Electron affinity and minimum direct gap for a set of films with (110) faces

We calculated electron affinity and minimum direct gap for 13 films with (110) faces. The method was LAK, and the program was VASP. These calculations start from structures already relaxed with LDA.

```
crystal,crystal structure,film,electron affinity (eV),minimum direct gap (eV)
BeSe(110),zinc blende,3.6 Å,2.44,4.7
KNaH2(110),–,"10 Å, K at the surface",0.62,3.6
RbKNa2H4(110),–,"10 Å, Rb at the surface",0.46,3.1
KNa2AgH4(110),–,"10 Å, Ag at the surface",2.66,2.9
KNa2TlH4(110),–,"10 Å, Tl at the surface",1.51,2.1
ZnGeAs2(110),–,"8 Å, As at the surface",4.52,1.2
LuYN2(110),P4/mmm,4.7 Å,2.04,1.0
Cd2Pb5Se7(110),–,"15 Å, Cd at the surface",4.55,0.9
Zn2Ge2BiAs3(110),–,"8 Å, Bi at the surface",4.15,0.8
PbSe(110),–,"15 Å, Pb at the surface",3.97,0.5
IrSbS(110),Pmn2_1,12.1 Å,4.46,0.5
Sn2Pb5Se7(110),–,"15 Å, Sn at the surface",4.35,0.5
Ge2Pb5Se7(110),–,"15 Å, Ge at the surface",4.95,0.4
```

Of all entries, BeSe(110) has the largest minimum direct gap (4.7 eV). Ge2Pb5Se7(110) has the smallest (0.4 eV). On the whole, the electron affinity drops as the minimum direct gap rises. One exception involves ZnGeAs2(110) and PbSe(110). Of the two, ZnGeAs2(110) has the larger minimum direct gap, 1.2 eV to 0.5 eV. Its electron affinity, at 4.52 eV, is larger than the 3.97 eV of PbSe(110). The mean minimum direct gap is 2.9 eV among the 4 crystals that contain sodium. It is 1.2 eV among the others.